Calculated mean nearest-neighbour distance and bulk modulus across crystals of space group Cm

Using PET-OMat-S+D3(BJ) in UPET, we calculated the mean nearest-neighbour distance and bulk modulus of 17 crystals of space group Cm, and the results are listed below.

<table>
<tr><th>crystal</th><th>mean nearest-neighbour distance (Å)</th><th>bulk modulus (GPa)</th></tr>
<tr><td>SbPN2Cl4</td><td>1.93</td><td>8.8</td></tr>
<tr><td>Cs4ZrHfIBr11</td><td>2.91</td><td>11.1</td></tr>
<tr><td>Sb6Te8Se</td><td>2.99</td><td>27.8</td></tr>
<tr><td>GaIn7S8</td><td>2.50</td><td>29.9</td></tr>
<tr><td>Bi4TeSeS4</td><td>2.81</td><td>30.4</td></tr>
<tr><td>HfSn2Se5S</td><td>2.66</td><td>35.6</td></tr>
<tr><td>InBi2SbTe3Se3</td><td>2.87</td><td>37.2</td></tr>
<tr><td>Sn2Se3S</td><td>2.67</td><td>37.2</td></tr>
<tr><td>Cd2Hg2Te3Se</td><td>2.75</td><td>40.4</td></tr>
<tr><td>Zn4Te3S</td><td>2.49</td><td>52.9</td></tr>
<tr><td>Al6SbAs3P2</td><td>2.42</td><td>73.5</td></tr>
<tr><td>AlGaInP3</td><td>2.39</td><td>77.0</td></tr>
<tr><td>Y2VAlO7</td><td>1.84</td><td>117.5</td></tr>
<tr><td>ScAlInN3</td><td>1.99</td><td>151.3</td></tr>
<tr><td>Mg2ZnSi3N6</td><td>1.78</td><td>161.3</td></tr>
<tr><td>Ti2NbVO8</td><td>1.89</td><td>169.9</td></tr>
<tr><td>LaSc5GaN7</td><td>2.15</td><td>172.1</td></tr>
</table>

For bulk modulus, the extremes are LaSc5GaN7 (172.1 GPa), with the highest value, and SbPN2Cl4 (8.8 GPa), with the lowest value. Crystals with a larger mean nearest-neighbour distance tend to have a lower bulk modulus, though there are exceptions. Counterexample: Cd2Hg2Te3Se, mean nearest-neighbour distance 2.75 Å, bulk modulus 40.4 GPa, against SbPN2Cl4, mean nearest-neighbour distance 1.93 Å, bulk modulus 8.8 GPa. The mean nearest-neighbour distance is larger for Cd2Hg2Te3Se, the bulk modulus higher. The 4 crystals that contain nitrogen have a mean bulk modulus of 123.4 GPa. The rest average 57.0 GPa.